Here are 9 point defects in crystals that contain aluminium with their maximum shift of a host atom and maximum gap near the Fermi level, calculated with r2SCAN+D3(BJ) using the unnamed plane-wave code.

| crystal | crystal structure | defect | max. shift of a host atom (Å) | max. gap near the Fermi level (eV) |
|---|---|---|---|---|
| Al4GaSbAs4 | R3m | Ga-on-Al antisite (site 3 of 4), cell of 40 atoms | 0.01 | 0.743 |
| Al4TeSeS2 | P3m1 | S-on-Te antisite, cell of 72 atoms | 0.12 | 1.113 |
| AlGaIn2O6 | P-6m2 | Ga-on-In antisite, cell of 30 atoms | 0.13 | 2.459 |
| Al4SnO8 | C2/m | O vacancy (next to 4 Al), cell of 38 atoms | 0.23 | 2.650 |
| Sc2AlGaO6 | R3 | Sc vacancy (site 1 of 2), cell of 39 atoms | 0.26 | 4.144 |
| Al2GaInN4 | I-4 | Ga vacancy, cell of 39 atoms | 0.26 | 1.383 |
| Al3B2AsP4 | R3m | B-on-Al antisite (site 3 of 3), cell of 40 atoms | 0.28 | 0.479 |
| Al2Se5 | C2/m | Se interstitial, cell of 36 atoms | 0.64 | 0.919 |
| AlBN2 | Pmc2_1 | H interstitial, cell of 65 atoms | 0.70 | 2.755 |

No clear link shows up between the maximum gap near the Fermi level and the maximum shift of a host atom in this set. Looking at maximum gap near the Fermi level, the Sc vacancy in Sc2AlGaO6 comes out highest at 4.144 eV and the B-on-Al antisite in Al3B2AsP4 lowest at 0.479 eV. The 3 crystals that contain oxygen have a mean maximum gap near the Fermi level of 3.084 eV, and the others one of 1.232 eV.